Crystals that contain silver: formation energy, Fermi velocity, minimum optical phonon frequency and maximum zone-centre phonon frequency without LO shift

The formation energy, Fermi velocity, minimum optical phonon frequency and maximum zone-centre phonon frequency without LO shift of 6 crystals that contain silver were calculated with PBE. The program was CP2K 2026.2. The results are in the table.

| crystal | formation energy (eV/atom) | mean Fermi velocity (×10⁵ m/s) | min. optical phonon at Γ (cm⁻¹) | max. phonon at Γ, no LO shift (cm⁻¹) |
|---|---|---|---|---|
| LiInAg2 (Heusler) | -0.22 | 12.3 | 85 | 279.80 |
| LiAg2Sn (Heusler) | -0.20 | 11.8 | 79 | 261.65 |
| TiAgIrMo (Pmm2) | -0.03 | 2.7 | 78 | 255.88 |
| ZnAg3 (Cmmm) | -0.03 | 10.6 | -44 | 182.63 |
| NiAg3 (Cu3Au type) | 0.19 | 4.8 | 106 | 182.21 |
| Ag2Pb (antifluorite) | 0.29 | 10.0 | 75 | 115.06 |

Ag2Pb has the highest formation energy in the table, 0.29 eV/atom. The lowest formation energy belongs to LiInAg2, with -0.22 eV/atom. The maximum zone-centre phonon frequency without LO shift and the formation energy mostly move in opposite ways. A crystal with a higher maximum zone-centre phonon frequency without LO shift usually has a lower formation energy. Some entries in the table carry a minus sign. These are imaginary frequencies, written as negative numbers. We conclude that the structure is not stable in this form.